All values below come from PBE calculations in GPAW 26.7.0 and give the bulk modulus, shear modulus and volume per atom of 9 crystals of space group F-43m.

| crystal | bulk modulus (GPa) | shear modulus (GPa) | volume per atom (Å³) |
|---|---|---|---|
| CsRbSiF6 | 15.88 | 6 | 19.42 |
| NaGaCd2 | 31.52 | 7 | 22.35 |
| LuZnAlPd | 99.44 | 21 | 17.59 |
| ZrSiO4 | 102.08 | 20 | 23.77 |
| HfSiO4 | 107.74 | 21 | 23.76 |
| TiSiO4 | 111.51 | 26 | 21.13 |
| Mg4SnPbO8 | 133.47 | 59 | 11.96 |
| MgZnAl4O8 | 185.86 | 98 | 9.80 |
| TiNiWMo | 213.00 | 71 | 14.74 |

The highest bulk modulus belongs to TiNiWMo (213.00 GPa), the lowest to CsRbSiF6 (15.88 GPa). Across the table, shear moduli and bulk moduli mostly rise together.

Not every pair follows the rule. The shear modulus of LuZnAlPd is higher than that of ZrSiO4, 21 GPa against 20 GPa, yet its bulk modulus, 99.44 GPa, is lower than that of ZrSiO4, 102.08 GPa. Down one group, the bulk modulus shows no steady trend: TiSiO4 111.51 GPa, ZrSiO4 102.08 GPa, HfSiO4 107.74 GPa.